r2SCAN calculations in VASP gave the lattice parameter a, band gap, density and effective electron mass listed here for 6 crystals of space group Pnma that contain fluorine.

| crystal | a (Å) | band gap (eV) | density (g/cm³) | electron mass (mₑ) |
|---|---|---|---|---|
| K2PO3F | 7.549 | 5.35 | 2.6 | 0.5 |
| CaF2 | 5.937 | 8.67 | 3.5 | 0.6 |
| CsKPO3F | 7.952 | 5.48 | 3.5 | 0.5 |
| Cs2PO3F | 8.338 | 5.29 | 4.1 | 0.4 |
| NaZnF3 | 5.593 | 4.61 | 4.2 | 0.5 |
| LiZnF3 | 5.230 | 4.86 | 4.2 | 0.6 |

Crystals with a higher density mostly have a smaller band gap. CaF2 goes against this: its density is higher than that of K2PO3F (3.5 g/cm³ against 2.6 g/cm³), yet its band gap is larger (8.67 eV against 5.35 eV). Of all entries, CaF2 has the largest band gap, at 8.67 eV, while NaZnF3 has the smallest, at 4.61 eV.